The table holds calculated elastic constant C44, elastic constant C12 and shear modulus. It covers 16 crystals of space group P-4m2. The calculations used PBE in the unnamed plane-wave code.

```
crystal     C44 (GPa)  C12 (GPa)  shear modulus (GPa)
GaAlN2            158      44.20                110.2
GaInSb2            29      17.38                 22.8
InAlSb2            30      17.85                 23.7
Ga6BiSb5           34      15.87                 26.9
CuHgTeS            11      36.98                 11.0
Al6BiSb5           35      18.58                 27.9
TaSiC2             69      87.82                 61.4
MnHgS2             23      36.11                 15.9
GaAlAs2            51      22.10                 40.3
Ga2AsP             57      21.65                 45.8
CdHgS2             25      30.13                 16.6
Al2GaTlSb4         30      19.13                 23.6
In6BiSb5           24      16.01                 18.2
MgZnO2             71      58.60                 43.8
MgHgS2             25      31.42                 17.4
MgZn2CdTe4         22      18.61                 16.6
```

As a rule, the elastic constant C44 is higher where the shear modulus is higher. The rule is not strict. An exception: In6BiSb5 has a higher shear modulus than CdHgS2 (18.2 GPa against 16.6 GPa). Its elastic constant C44 is lower all the same (24 GPa against 25 GPa).

For the 4 crystals that contain sulfur, the shear modulus averages 15.2 GPa. The remaining crystals average 38.4 GPa. Of all entries, GaAlN2 has the highest shear modulus: 110.2 GPa. At the other end is CuHgTeS, with 11.0 GPa.